**Calculated shear modulus, elastic constant C33 and bulk modulus of crystals that contain tellurium**

The table below lists the shear modulus, elastic constant C33 and bulk modulus of 14 crystals that contain tellurium, as I calculated them with MACE-MPA-0+D3(BJ) in MACE.

| crystal | shear modulus (GPa) | C33 (GPa) | bulk modulus (GPa) |
|---|---|---|---|
| GaInTeSe (P-3m1) | 12.17 | 30.29 | 22.40 |
| In4TeSe2S (R3m) | 11.73 | 28.48 | 22.78 |
| GaIn3Te2S2 (P3m1) | 10.64 | 37.77 | 24.57 |
| AlIn7Te2Se3S3 (P3m1) | 13.75 | 34.91 | 26.22 |
| Al2TeSe (P-6m2) | 15.29 | 31.98 | 27.80 |
| NaLaTe2 (R-3m) | 18.29 | 38.20 | 28.31 |
| Mg2In2Te2S3 (P-3m1) | 16.12 | 68.27 | 33.71 |
| Ga8Te2Se3S3 (P3m1) | 19.48 | 54.69 | 33.86 |
| Mg2Al2Te2S3 (P-3m1) | 19.02 | 64.15 | 39.86 |
| Bi2Te3 (R-3m) | 18.29 | 52.44 | 40.00 |
| Au2HgSiTe4 (I-42m) | 8.68 | 51.45 | 49.19 |
| MoTeSe (P6_3mc) | 26.68 | 63.20 | 49.22 |
| Zn4TeSe3 (R3m) | 22.87 | 107.51 | 58.77 |
| WMo3TeS7 (P3m1) | 37.97 | 61.89 | 64.36 |

The bulk modulus tends to grow with the elastic constant C33, with some exceptions. I note Mg2In2Te2S3 and Au2HgSiTe4 as one departure from the rule. The elastic constant C33 of Mg2In2Te2S3 (68.27 GPa) is higher than that of Au2HgSiTe4 (51.45 GPa), and still its bulk modulus, 33.71 GPa, is lower than 49.19 GPa. Averaged over the 5 crystals that contain indium, the bulk modulus is 25.94 GPa. For the rest it is 43.49 GPa.